Runs with MACE-MPA-0 in MACE give the volume per atom and density of 7 crystals of space group R32 that contain selenium shown below. Mean atomic masses come from the chemical formulas, not from the calculations.

```
crystal,volume per atom (Å³),mean atomic mass (u),density (g/cm³)
Sc2PbB2Se7,34.64,72.6,3.48
SrAl2B2Se7,31.42,59.7,3.15
SrGeSe3,28.31,79.4,4.66
YAlSe3,24.96,70.6,4.69
GaInSe3,24.32,84.3,5.76
NaLiNb2Se6,24.23,69.0,4.73
Zn6TeSe5,20.26,76.2,6.25
```

As a rule, where the volume per atom is larger, the density is lower. Not every pair follows the rule. The volume per atom of Sc2PbB2Se7 is larger than that of SrAl2B2Se7, 34.64 Å³ against 31.42 Å³, yet its density, 3.48 g/cm³, is higher than that of SrAl2B2Se7, 3.15 g/cm³. Sc2PbB2Se7 is denser than SrAl2B2Se7 even with a larger volume per atom, because its atoms are heavier on average (72.6 u against 59.7 u). Density divides mean atomic mass by volume per atom, and here the mass term wins.

Not every crystal here is known to be makeable. Calculations of this kind cannot settle that, and some of the structures exist only on paper.